# Calculated Young's modulus and volume per atom of crystals that contain arsenic

VASP calculations with PBE supplied the Young's modulus and volume per atom of the 10 crystals that contain arsenic tabulated below.

| crystal | structure | Young's modulus (GPa) | volume per atom (Å³) |
|---|---|---|---|
| AlGa4InAs6 | C222 | 92 | 24.6 |
| Al2In2SbAs2P | Pmm2 | 78 | 27.1 |
| Li4Zn3CdAs4 | P-43m | 89 | 18.6 |
| Sb3As5 | R3m | 60 | 26.0 |
| Al2In2SbAsP2 | Pmm2 | 81 | 26.3 |
| ZnGeAs2 | I-42d | 92 | 23.5 |
| Cd2AsBr | P3m1 | 17 | 33.3 |
| Ca3SbAs | Pmm2 | 27 | 36.7 |
| Al2AsP | P3m1 | 106 | 22.2 |
| Al2GaInSb2As2 | Fmm2 | 75 | 28.2 |

Of the crystals listed, Ca3SbAs has the largest volume per atom, 36.7 Å³, and Li4Zn3CdAs4 the smallest, 18.6 Å³. Crystals with a larger volume per atom tend to have a lower Young's modulus. Against the trend, Al2In2SbAs2P combines a larger volume per atom than Sb3As5 (27.1 Å³ versus 26.0 Å³) with a higher Young's modulus (78 GPa versus 60 GPa).

Usually, volumes calculated with PBE are a little too large, so the densities are a little too low.